Calculated volume per atom and minimum optical phonon frequency of crystals of space group P3m1 that contain selenium

Listed are 8 crystals of space group P3m1 that contain selenium together with their volume per atom and minimum optical phonon frequency. The numbers come from calculations with optB88-vdW, run in SIESTA 5.4.2. Keep in mind that the mean atomic mass is simply worked out from the formula and is not an output of the calculations.

| crystal | volume per atom (Å³) | min. optical phonon at Γ (cm⁻¹) | mean atomic mass (u) |
|---|---|---|---|
| Ga3InSe2S2 | 25.50 | 16 | 68.26 |
| ZnHgSe2 | 26.47 | 24 | 105.98 |
| ZrHfSeS3 | 23.12 | 25 | 74.14 |
| Zn6Te2Se3S | 24.57 | 26 | 76.37 |
| HfSeS | 23.97 | 103 | 96.51 |
| ZrSeS | 24.44 | 111 | 67.42 |
| TiSeS | 21.08 | 118 | 52.97 |
| MoSeS | 19.71 | 140 | 68.99 |

Looking down the table, you will see that a smaller volume per atom mostly comes with a higher minimum optical phonon frequency, although not in every case. A case that breaks the pattern is ZrSeS. Its minimum optical phonon frequency of 111 cm⁻¹ is higher than the 25 cm⁻¹ of ZrHfSeS3, and yet its volume per atom, at 24.44 Å³, is larger than the 23.12 Å³ of ZrHfSeS3. Along the series TiSeS 118 cm⁻¹, ZrSeS 111 cm⁻¹, HfSeS 103 cm⁻¹, only one element changes, moving down a group of the periodic table, and the minimum optical phonon frequency falls at every step. At 140 cm⁻¹, MoSeS tops the table in minimum optical phonon frequency, while Ga3InSe2S2 sits at the bottom with 16 cm⁻¹.